Crystals of four elements: Poisson's ratio, formation energy and transverse speed of sound

This table covers 16 crystals of four elements. It gives their Poisson's ratio, formation energy and transverse speed of sound, calculated with PET-MAD-S 1.6. The program was UPET.

| crystal | structure | Poisson's ratio | formation energy (eV/atom) | transverse speed of sound (km/s) |
|---|---|---|---|---|
| Si4GeSnC2 | Pm | 0.25 | 0.3524 | 3.988 |
| Si2Ge4SnPb | Pm | 0.27 | 0.1466 | 2.368 |
| In4Sb2PN | R3m | 0.35 | 0.0117 | 1.793 |
| GaInAsN | Cm | 0.30 | -0.1275 | 2.580 |
| Zr3HfSi4C8 | Cm | 0.36 | -0.1658 | 3.103 |
| PtPb3TeSe3 | P4/mmm | 0.29 | -0.2789 | 1.708 |
| Ti2PtMoSi4 | Pm | 0.34 | -0.4907 | 2.815 |
| Al3AsPN | Imm2 | 0.25 | -0.6912 | 4.306 |
| Al3Ga3AsN5 | P3m1 | 0.28 | -0.8365 | 4.083 |
| ScAlIn2N4 | Pm | 0.32 | -0.8924 | 3.435 |
| Ca2Mg4As3N | Cm | 0.22 | -0.9940 | 3.230 |
| LiAl2AgSe4 | I-4 | 0.31 | -1.0068 | 2.158 |
| Mg6Te4SeS | C2/m | 0.22 | -1.1489 | 2.821 |
| ZrTi2NbN4 | Cmmm | 0.27 | -1.7353 | 4.421 |
| Cs2NaLaCl6 | Fm-3m | 0.28 | -2.4890 | 1.792 |
| BaCa3Cl4F4 | I4mm | 0.32 | -3.5254 | 2.412 |

Sorting by Poisson's ratio gives no clear order in the formation energy. Of the crystals listed, 4 contain silicon. Mean formation energy: -0.0394 eV/atom. Mean for the remainder: -1.1428 eV/atom.